### Volume per atom, formation energy and net spin moment per atom of crystals that contain bismuth

What follows is a table of volume per atom, formation energy and net spin moment per atom for 11 crystals that contain bismuth, computed with rev-vdW-DF2 in VASP 6.6.1.

```
crystal,structure,volume per atom (Å³),formation energy (eV/atom),net moment per atom (μB)
MnBi2Se4,R-3m,26.25,-0.3550,0.714
FeBi2Se4,R-3m,25.58,-0.2226,0.571
TiBiO3,P4mm,12.92,-2.2179,0.110
MnPtBi,P4_2/mmc,22.03,0.0990,1.461
WMoBi2Br2,P-6m2,23.84,0.2482,0.091
MnBi2Te4,R-3m,31.58,-0.1507,0.714
MnBiTe3,C2/m,29.92,-0.0893,0.000
FeBiSO2,Pmm2,15.23,-0.7697,0.682
CoNiBi2O6,P4mm,11.61,-1.1615,0.138
FeBi,Cmcm,19.90,0.3922,0.000
MnBiS3,C2/m,21.65,-0.4711,0.000
```

No clear trend links net spin moment per atom to volume per atom in this set.